# Table of band gaps for crystals of space group P6_3/mmc that contain carbon

This table holds calculated values for 10 crystals of space group P6_3/mmc that contain carbon. It gives their band gaps. HSE06 in VASP was used. The structures come from an earlier relaxation with r2SCAN. The mean atomic mass comes from the formula, not from the calculations.

```json
[
  {"crystal": "YAl3C3", "mean atomic mass (u)": 29, "band gap (eV)": 0.6},
  {"crystal": "Hf2PbC", "mean atomic mass (u)": 144, "band gap (eV)": 0.0},
  {"crystal": "MgCN2", "mean atomic mass (u)": 16, "band gap (eV)": 4.9},
  {"crystal": "LuAl3C3", "mean atomic mass (u)": 42, "band gap (eV)": 0.7},
  {"crystal": "Hf2InC", "mean atomic mass (u)": 121, "band gap (eV)": 0.0},
  {"crystal": "C", "mean atomic mass (u)": 12, "band gap (eV)": 4.4},
  {"crystal": "CaCN2", "mean atomic mass (u)": 20, "band gap (eV)": 4.8},
  {"crystal": "Hf2TlC", "mean atomic mass (u)": 143, "band gap (eV)": 0.0},
  {"crystal": "ScAl3C3", "mean atomic mass (u)": 23, "band gap (eV)": 0.8},
  {"crystal": "GaMo2C", "mean atomic mass (u)": 68, "band gap (eV)": 0.0}
]
```

Among the crystals, 3 contain hafnium. On average, their band gap is 0.0 eV. The remaining crystals average 2.3 eV. Crystals with a larger band gap mostly have a lower mean atomic mass. The tendency does not hold for MgCN2 and C. The band gap of MgCN2 is larger (4.9 eV, against 4.4 eV for C). Its mean atomic mass is higher (16 u, against 12 u).